### Computed values of mean nearest-neighbour distance, density and formation energy for crystals of space group I-42m

For 16 crystals of space group I-42m, the mean nearest-neighbour distance, density and formation energy were calculated with MACE-MPA-0, using MACE, and the results are collected in the following table. Unlike the other columns, the mean atomic mass is obtained from the formula alone and was not calculated.

| crystal | mean atomic mass (u) | mean nearest-neighbour distance (Å) | density (g/cm³) | formation energy (eV/atom) |
|---|---|---|---|---|
| LaSc2BiO6 | 53.4 | 2.162 | 6.592 | −3.007 |
| LaTiAl2O6 | 33.7 | 1.980 | 5.448 | −3.091 |
| Cu3PTe4 | 91.5 | 2.568 | 5.787 | −0.036 |
| ZrZnCu2Se4 | 74.9 | 2.474 | 5.205 | −0.605 |
| BaCaTa2O6 | 63.5 | 2.175 | 7.859 | −2.952 |
| RbScNb2O6 | 41.2 | 2.145 | 5.353 | −2.568 |
| RbYSn2O6 | 50.8 | 2.190 | 6.239 | −2.135 |
| GaCd2AgS4 | 66.3 | 2.414 | 4.536 | −0.587 |
| ScAl2BiO6 | 40.4 | 1.985 | 6.463 | −2.704 |
| Mg2AlAgS4 | 39.0 | 2.360 | 2.888 | −1.103 |
| MnCu2SnSe4 | 77.1 | 2.476 | 5.269 | −0.348 |
| Cu3SbS4 | 55.1 | 2.327 | 4.588 | −0.234 |
| SrAl2SnO6 | 35.6 | 2.003 | 5.509 | −2.548 |
| Al4AsP3 | 34.5 | 2.389 | 2.689 | −0.596 |
| MgZn3O4 | 35.6 | 1.994 | 4.785 | −1.868 |
| SiGe7 | 67.1 | 2.438 | 4.862 | 0.005 |

The largest mean nearest-neighbour distance in the table is found for Cu3PTe4, at 2.568 Å, and the smallest mean nearest-neighbour distance for LaTiAl2O6, at 1.980 Å. A tendency can be seen in the table: where the mean nearest-neighbour distance is larger, the formation energy is usually higher too. The trend does not hold for ZrZnCu2Se4 and Cu3SbS4: although ZrZnCu2Se4 has the larger mean nearest-neighbour distance of the two (2.474 Å against 2.327 Å), its formation energy of −0.605 eV/atom is lower than the −0.234 eV/atom of Cu3SbS4.